**Films that contain calcium: mean nearest-neighbour distance and surface energy**

I calculated the mean nearest-neighbour distance and surface energy of 9 films that contain calcium with MACE-MPA-0 in MACE 0.3.16, and the results are in the table below.

| crystal | crystal structure | film | mean nearest-neighbour distance (Å) | surface energy (J/m²) |
|---|---|---|---|---|
| CaAg4Bi2(10-10) | R-3m | 5.6 Å | 2.92 | 0.47 |
| SrCaSb(100) | I4/mmm | 7.2 Å | 3.29 | 0.57 |
| CaAg(001) | Cmcm | 4.6 Å | 2.97 | 0.60 |
| CaGa2As2(11-20) | R-3m | 8.1 Å | 2.56 | 0.65 |
| CaNiAgP2(100) | I-4m2 | 4.0 Å | 2.46 | 0.69 |
| CaLiN(010) | Pnma | 3.6 Å | 2.02 | 0.75 |
| CaAl2Si2(11-20) | P-3m1 | 4.1 Å | 2.60 | 0.92 |
| CaPd2Si2(100) | I4/mmm | 4.2 Å | 2.52 | 1.02 |
| CaSb2O6(11-20) | P-31m | 10.5 Å | 2.02 | 1.26 |

There is a general tendency for the mean nearest-neighbour distance to fall as the surface energy rises, though not in every case. This does not hold for CaAl2Si2(11-20) and CaNiAgP2(100). Although CaAl2Si2(11-20) has a higher surface energy, 0.92 J/m² against 0.69 J/m², its mean nearest-neighbour distance of 2.60 Å is larger than the 2.46 Å of CaNiAgP2(100). Of CaPd2Si2(100) and CaLiN(010), CaPd2Si2(100) has the higher surface energy, 1.02 J/m² to 0.75 J/m², and still its mean nearest-neighbour distance (2.52 Å) is larger than that of CaLiN(010) (2.02 Å). So this pair breaks the tendency too.